For 11 films with (110) faces, the density of states near the Fermi level and work function were computed at the PBEsol level in VASP and are listed here.

| crystal | crystal structure | film | DOS within 0.2 eV of the Fermi level (states/eV per atom) | work function (eV) |
|---|---|---|---|---|
| CoNiSi4(110) | I4_1/amd | 7.5 Å | 0.42 | 5.0 |
| TaCo2Mo(110) | Pmmm | 8.6 Å | 1.24 | 4.9 |
| TaNiSi(110) | half-Heusler | 9.9 Å | 0.39 | 4.8 |
| GeSn2(110) | – | 12 Å, Ge at the surface | 0.68 | 4.7 |
| WMo6(110) | C2/m | 8.6 Å | 0.92 | 4.4 |
| Fe4Ni(110) | I4/m | 4.4 Å | 1.25 | 4.1 |
| MgNi(110) | CsCl type | 10.6 Å | 0.51 | 4.1 |
| LiAg2Sn(110) | Heusler | 4.6 Å | 0.34 | 4.0 |
| LaZn2(110) | Imma | 7.9 Å | 0.77 | 3.1 |
| LaAg2(110) | Imma | 4.0 Å | 0.81 | 3.1 |
| LaO(110) | rock salt | 10.8 Å | 0.59 | 2.7 |

In this table, the density of states near the Fermi level and the work function showed no clear relation to each other.